This table holds calculated values of the band gap, ionisation energy and surface energy for 14 films that contain phosphorus. All calculations used r2SCAN and were run in the unnamed code.

| crystal | crystal structure | film | band gap (eV) | ionisation energy (eV) | surface energy (J/m²) |
|---|---|---|---|---|---|
| In3SbAsP(100) | Imm2 | 6.5 Å | 0.43 | 4.87 | 0.577 |
| RuP4(001) | P-1 | 18.6 Å | 0.61 | 5.23 | 1.545 |
| BaZn2P2(100) | I4/mmm | 7.9 Å | 0.63 | 3.92 | 0.849 |
| GaIn4P5(11-20) | R3m | 6.1 Å | 0.90 | 5.47 | 0.761 |
| Cd2SiSnP4(100) | I-4 | 5.8 Å | 1.15 | 4.95 | 0.792 |
| Ga2InP3(10-10) | P6_3mc | 10.2 Å | 1.35 | 5.26 | 0.660 |
| In3AsP2(100) | Imm2 | 8.4 Å | 1.46 | 5.35 | 0.653 |
| AlGa2AsP2(11-20) | P3m1 | 7.9 Å | 1.50 | 5.61 | 0.864 |
| ZnP2(100) | Pna2_1 | 9.2 Å | 1.55 | 5.15 | 0.614 |
| AlGa4P5(11-20) | R3m | 7.7 Å | 1.55 | 5.69 | 0.928 |
| MgGeP2(010) | Pna2_1 | 16.3 Å | 1.63 | 5.65 | 0.700 |
| Al4GaAsP4(11-20) | R3m | 7.8 Å | 1.66 | 5.86 | 0.952 |
| Al5As2P3(100) | Imm2 | 7.9 Å | 1.71 | 5.87 | 0.949 |
| Ga2PN(11-20) | P3m1 | 3.5 Å | 2.63 | 5.69 | 0.349 |

The largest band gap belongs to Ga2PN(11-20), at 2.63 eV. The smallest belongs to In3SbAsP(100), at 0.43 eV. As a rule, the ionisation energy tends to be higher where the band gap is larger. An example that does not fit is ZnP2(100), whose band gap (1.55 eV) is larger than that of GaIn4P5(11-20) (0.90 eV), although its ionisation energy (5.15 eV) is lower than that of GaIn4P5(11-20) (5.47 eV).